### Surface energy and ionisation energy of films with (010) faces

Let us work through a set of 18 films with (010) faces. Their surface energy and ionisation energy were calculated with Quantum ESPRESSO 7.5 at the PBEsol level and are listed below.

```
crystal          crystal structure    film  surface energy (J/m²)  ionisation energy (eV)
RbYCdAs2(010)               Cmc2_1  22.5 Å                    0.9                     3.5
RbHfAgTe3(010)              P2_1/m   8.3 Å                    0.3                     4.6
Pb5Te2Se2S(010)                R3m   8.8 Å                    0.3                     4.8
AlBN2(010)                      Cm   4.0 Å                    2.8                     4.8
GaCuSeS(010)                    Cc  11.5 Å                    0.5                     5.2
MgZnO2(010)                   Pmmn   4.2 Å                    0.9                     5.3
Ga3InP4(010)                    Cm   9.8 Å                    0.8                     5.3
Zn3Hg2SeS4(010)               Imm2   7.9 Å                    0.4                     5.3
Mg2Zn2Te3S(010)                 Cm   6.4 Å                    0.3                     5.5
Li2AgCl3(010)                 Immm  10.5 Å                    0.2                     5.8
Nb2O5(010)                    Pmmn  19.3 Å                    0.7                     5.8
Cd2SnO4(010)                  Pbam  14.9 Å                    1.0                     5.9
ZnGeN2(010)                 Pna2_1   6.4 Å                    1.8                     6.0
ZrHfO4(010)                 P2_1/m   3.6 Å                    1.0                     6.1
BaSeO3(010)                 P2_1/m   5.6 Å                    0.5                     6.3
TaVO5(010)                  P2_1/m   7.4 Å                    0.6                     6.6
SrCl2(010)                    Pnnm  10.0 Å                    0.3                     7.5
BiF3(010)                     Pnma  10.8 Å                    0.4                     8.4
```

If we sort the crystals by ionisation energy, the surface energy values come out in no recognisable order. If we sort by surface energy, AlBN2(010) comes out on top with 2.8 J/m² and Li2AgCl3(010) ends up last with 0.2 J/m².